**Comparing crystals of space group P4/mmm that contain fluorine by birefringence, minimum direct gap and lattice parameter c**

Using VASP and PBE, we calculated the birefringence, minimum direct gap and lattice parameter c for 13 crystals of space group P4/mmm that contain fluorine, and the table shows the results.

| crystal | birefringence, extraordinary less ordinary index | minimum direct gap (eV) | c (Å) |
|---|---|---|---|
| Li2ClF | -0.0347 | 6.6 | 4.640 |
| Ag2ClF | 0.0671 | 2.2 | 5.126 |
| CaMgF4 | 0.0067 | 6.2 | 5.317 |
| CaZnF4 | -0.0063 | 4.3 | 5.332 |
| CaCdF4 | -0.0032 | 4.2 | 5.505 |
| SrMgF4 | 0.0168 | 5.8 | 5.593 |
| SrCdF4 | -0.0095 | 4.1 | 5.694 |
| SrCaF4 | 0.0000 | 6.8 | 5.717 |
| CdPbF4 | 0.0141 | 3.5 | 5.822 |
| BaMgF4 | 0.0261 | 5.4 | 5.941 |
| BaCaF4 | 0.0085 | 6.5 | 5.997 |
| K2ClF | -0.0103 | 5.0 | 6.017 |
| BaSrF4 | 0.0033 | 6.5 | 6.115 |

Knowing the minimum direct gap of a crystal here tells you little about its birefringence. Li2ClF and BaCaF4 have nearly the same minimum direct gap, 6.6 eV and 6.5 eV, but clearly different birefringences: -0.0347 against 0.0085.